**Band gaps across a set of crystals that contain tantalum**

Using VASP with HSE03, the band gaps were calculated for 10 crystals that contain tantalum, and the results are collected in the table below. For the relaxation of the crystal structures, r2SCAN was used, a different method from the one behind these values. The mean atomic mass in the table is not a result of the calculations. It follows directly from the formula of each crystal.

```
crystal       structure  mean atomic mass (u)  band gap (eV)
TaP             WC type                105.96           0.00
TaP           rock salt                105.96           0.00
TaRuBi     half-Heusler                163.67           1.07
K2TaSbO6         P4/mmm                 47.69           1.98
Ba2ScTaO6        P4/mmm                 59.66           2.10
Ta3VN4O4             Cm                 59.48           2.17
Mg2ScTaO6        P4/mmm                 37.05           2.19
Sr2ScTaO6        P4/mmm                 49.71           2.36
Ca2ScTaO6        P4/mmm                 40.21           2.99
LuScTa2O8            P2                 59.15           5.49
```

The series Mg2ScTaO6 2.19 eV, Ca2ScTaO6 2.99 eV, Sr2ScTaO6 2.36 eV, Ba2ScTaO6 2.10 eV changes only one element, which moves down a group of the periodic table. The band gap does not change in a single direction along it. As a rough trend, the band gap is smaller for crystals whose mean atomic mass is higher. An exception is LuScTa2O8: its mean atomic mass is higher than that of Mg2ScTaO6 (59.15 u against 37.05 u), yet its band gap is larger (5.49 eV against 2.19 eV). A mean band gap of 2.75 eV is found for the 7 crystals that contain oxygen, while the other crystals have a mean of 0.36 eV.